# Minimum optical phonon frequency and volume per atom calculated for crystals with the wurtzite structure

Calculations with PBEsol+D3(BJ) in GPAW 26.7.0 provided the minimum optical phonon frequency and volume per atom of the 7 crystals with the wurtzite structure listed here.

```
crystal,min. optical phonon at Γ (cm⁻¹),volume per atom (Å³)
CdSe,29.33,27.17
GaAs,50.01,22.37
GaN,131.69,11.66
GaSb,32.01,27.56
InN,82.39,15.12
ZnO,85.32,11.59
BN,469.63,5.81
```

Crystals with a higher minimum optical phonon frequency mostly have a smaller volume per atom. The tendency fails for GaN and ZnO. Although GaN has the higher minimum optical phonon frequency, 131.69 cm⁻¹ against 85.32 cm⁻¹, its volume per atom of 11.66 Å³ is larger than the 11.59 Å³ of ZnO.